## Crystals that contain niobium: calculated elastic constant C44, bulk modulus and density

Listed below are the calculated elastic constant C44, bulk modulus and density of 10 crystals that contain niobium. The calculations were done with MACE-MPA-0 in MACE.

```
crystal             C44 (GPa)  bulk modulus (GPa)  density (g/cm³)
Nb2WCN2 (P3m1)          91.20                 352           10.558
ZrHfNb2N4 (P3m1)       165.51                 315            9.390
Zr2HfNbN4 (P-6m2)      139.56                 287            9.090
Nb3Ni4 (I4/mmm)         81.65                 159            8.661
Zr2HfNb2O10 (R-3m)     151.63                 258            7.126
Nb3AlN4 (Pm-3m)         13.52                 315            7.021
TiNbVN3 (P3m1)         179.54                 263            6.702
BaSrNb2O6 (P4/mmm)      54.16                 163            6.043
Ba2YNbO6 (P4/mmm)       49.81                 122            5.778
Li3NbS4 (P-43m)          5.28                  15            1.728
```

Looking down the table, one sees that the bulk modulus mostly follows the density: crystals with a higher density usually have a higher bulk modulus. Nb3Ni4 is an exception to this trend: its density is higher than that of TiNbVN3 (8.661 g/cm³ against 6.702 g/cm³), yet its bulk modulus is lower (159 GPa against 263 GPa). For the 5 crystals that contain nitrogen, the mean bulk modulus comes to 306 GPa. The other crystals give a mean of 143 GPa.